We look at the formation energies of 6 crystals of two elements. The numbers are calculated, not measured. The method is PBE, and the program is GPAW. The column for mean atomic mass comes from the chemical formula alone.

```
crystal          mean atomic mass (u)  formation energy (eV/atom)
HgPd5 (P3m1)                    122.1                       0.023
TiMo3 (Fm-3m)                    83.9                      -0.112
Ir2B3 (C2/m)                     83.4                      -0.081
La2O3 (Ia-3)                     65.2                      -3.408
Mg3Ru2 (P4_132)                  55.0                      -0.124
SrO (rock salt)                  51.8                      -2.703
```

Of all crystals in the table, HgPd5 has the highest formation energy, at 0.023 eV/atom. The lowest formation energy belongs to La2O3, at -3.408 eV/atom. A higher mean atomic mass usually means a higher formation energy in this table. The link is a tendency, not an exact one. One exception is TiMo3 against Ir2B3. TiMo3 has the higher mean atomic mass (83.9 u against 83.4 u). Yet its formation energy is lower: -0.112 eV/atom against -0.081 eV/atom.